### Computed outward shift of the neighbours, defect formation energy and maximum shift of a host atom of point defects in crystals that contain silicon

This table covers 7 point defects in crystals that contain silicon. Their outward shift of the neighbours, defect formation energy and maximum shift of a host atom were obtained from calculations with PBEsol in GPAW.

```
crystal  crystal structure                                      defect  mean outward shift of neighbours (Å)  defect formation energy (eV)  max. shift of a host atom (Å)
Si5C3                P-43m          Si-on-C antisite, cell of 32 atoms                                 0.324                           1.0                          0.339
Si5SnC6               P3m1   C vacancy (site 4 of 6), cell of 47 atoms                                 0.007                           3.5                          0.147
LaAlSi              I4_1md         Si-on-Al antisite, cell of 30 atoms                                -0.032                           0.1                          0.066
CaSi2                 R-3m                Ca vacancy, cell of 23 atoms                                -0.032                           1.5                          0.094
SiGeSn2              P-4m2         Si-on-Ge antisite, cell of 32 atoms                                -0.034                           0.2                          0.034
SiGe                    Cm  Ge vacancy (site 6 of 6), cell of 23 atoms                                -0.173                           2.3                          0.384
SiGe7                 Cmm2  Ge vacancy (site 3 of 5), cell of 31 atoms                                -0.353                           2.4                          0.385
```

A larger maximum shift of a host atom tends to go with a higher defect formation energy, although not in every case. Take the Ge vacancy in SiGe and the C vacancy in Si5SnC6. The maximum shift of a host atom of the Ge vacancy in SiGe is larger, 0.384 Å against 0.147 Å, but its defect formation energy, 2.3 eV, is lower than that of the C vacancy in Si5SnC6, 3.5 eV. The defect formation energy ranges from 0.1 eV for the Si-on-Al antisite in LaAlSi to 3.5 eV for the C vacancy in Si5SnC6. The defects considered carry no charge, and the reference for their energies is exchange of atoms with the pure elements.